## The bulk modulus, Poisson's ratio and elastic constant C13 of crystals of space group P-6m2 from calculation

The 8 crystals of space group P-6m2 in the table were treated with MACE-MPA-0 in MACE 0.3.16, and their bulk modulus, Poisson's ratio and elastic constant C13 are given as calculated.

```
crystal    bulk modulus (GPa)  Poisson's ratio  C13 (GPa)
Cu2SnBi                 64.66             0.35         45
ScCo4Si                160.93             0.32        125
Nb2MoCN2               324.88             0.35        212
Ta2AsP                 192.44             0.26        131
MgIn2GeO6              138.95             0.35        100
In3Pd8Sn               119.84             0.41         64
WMo2N3                 437.93             0.29        246
ScZrAg6                 85.08             0.34         57
```

In this table, the bulk modulus and the elastic constant C13 give identical orderings of the crystals.